**Crystals of space group P6_3/mmc that contain tellurium, calculated volume per atom and band gap**

The following values of volume per atom and band gap were calculated for 7 crystals of space group P6_3/mmc that contain tellurium with r2SCAN, using the unnamed code. No calculation is involved in the mean atomic mass, which is determined by the formula.

\begin{tabular}{lrrr}
\hline
crystal & volume per atom (Å³) & band gap (eV) & mean atomic mass (u) \\
\hline
RbAuTe2 & 33.51 & 0.00 & 134 \\
GaInTe3 & 32.28 & 0.00 & 113 \\
NaLiTe2 & 28.72 & 0.35 & 71 \\
RbBiTe2 & 39.20 & 1.33 & 137 \\
Na2Te & 27.75 & 1.71 & 58 \\
RbYTe2 & 37.60 & 1.74 & 107 \\
Cs2Te & 48.92 & 2.25 & 131 \\
\hline
\end{tabular}

The volume per atom is mostly larger where the mean atomic mass is higher, though not in every case. The tendency does not hold for RbAuTe2 and RbYTe2. The mean atomic mass of RbAuTe2 is higher, 134 u against 107 u, but its volume per atom, 33.51 Å³, is smaller than that of RbYTe2, 37.60 Å³. Cs2Te shows the largest volume per atom, 48.92 Å³, while Na2Te shows the smallest volume per atom, 27.75 Å³.